The table below lists the effective hole mass and density of 14 crystals of four elements, all calculated with LDA in SIESTA.

```
crystal      structure  hole mass (mₑ)  density (g/cm³)
In2SiSnO7           Cm           2.391            5.731
AlGaInAs3         Imm2           0.092            4.987
Cd2PbSeS2         P3m1           0.580            5.729
Li3Ag3I5Br        P3m1           0.677            5.891
Al3Ga2AsP4         R3m           0.298            3.384
AlGa4Sb2P3          Cm           0.156            4.659
SrCdSbF         P4/nmm           0.290            6.549
Mg2In2Te2S3      P-3m1           0.241            4.592
ZrHfCd2O6           R3           2.133            7.896
MgGe2SnO4         I4mm           0.832            4.955
LiSiGeN3            Cm           1.915            4.046
ScAl2GaN4           Cm           2.207            4.101
RbNaPb2Br6      P4/mmm           0.109            4.293
Li5GaTeN2       P4/mmm           0.559            3.180
```

- The density ranges from 3.180 g/cm³ for Li5GaTeN2 up to 7.896 g/cm³ for ZrHfCd2O6.
- No clear connection between the density and the effective hole mass can be read from these values.
- Compare In2SiSnO7 and Cd2PbSeS2. Their density is almost equal (5.731 g/cm³ and 5.729 g/cm³), while the effective hole mass is 2.391 mₑ for the first and 0.580 mₑ for the second.

It should be kept in mind that such calculations cannot tell us whether every one of these crystals can be made. Some are known only on paper.